What follows are the calculated change in volume per atom, substitution energy and distance to the site's neighbours of 13 phosphorus-doped crystals. The method was LDA, and the program was CP2K.

```
crystal    crystal structure                                                               defect  change in volume (%)  substitution energy (eV)  mean distance to neighbours (Å)
Si5Ge2                  Imm2                                            P-doped, cell of 28 atoms                  -1.3                      0.13                            2.321
Si4Ge3                  Imm2                                            P-doped, cell of 28 atoms                  -0.7                      0.22                            2.321
Si2Ge                   P3m1                                            P-doped, cell of 24 atoms                  -0.9                      0.22                            2.332
Si6GeSn                P-42m                                            P-doped, cell of 32 atoms                  -1.0                      0.25                            2.335
SiGe                   I-4m2                                            P-doped, cell of 30 atoms                  -0.6                      0.35                            2.355
SiGe3                  P-6m2                                            P-doped, cell of 32 atoms                  -0.6                      0.22                            2.364
Al2InAs3                C222                                            P-doped, cell of 24 atoms                  -0.9                     -0.16                            2.424
In2SeS                   R3m                                            P-doped, cell of 32 atoms                  -0.3                      1.86                            2.494
TeSe                  P3_221  P-doped, +1.6% biaxial strain in the (0001) plane, cell of 24 atoms                  -1.8                      0.60                            2.581
GeS                      R3m                                            P-doped, cell of 32 atoms                  -1.2                      0.95                            2.586
InSbTe2S                 R3m                                            P-doped, cell of 35 atoms                  -1.4                      0.76                            2.598
Cd3Se2S                P-3m1                                            P-doped, cell of 24 atoms                  -0.1                      1.94                            2.680
Bi2Sb4Te9                 Cm                                            P-doped, cell of 30 atoms                  -2.3                      1.12                            2.941
```

In most cases, the crystals with the larger distance to the site's neighbours also show the higher substitution energy. P-doped Al2InAs3 and P-doped Si4Ge3 break the pattern. The distance to the site's neighbours of P-doped Al2InAs3, 2.424 Å, is larger than the 2.321 Å of P-doped Si4Ge3. Even so, its substitution energy is lower: -0.16 eV against 0.22 eV. Crystals that contain tellurium number 3 here. They have a mean distance to the site's neighbours of 2.707 Å, while the others have one of 2.421 Å. The defects are all neutral. Their energies are given for atoms exchanged with the pure elements.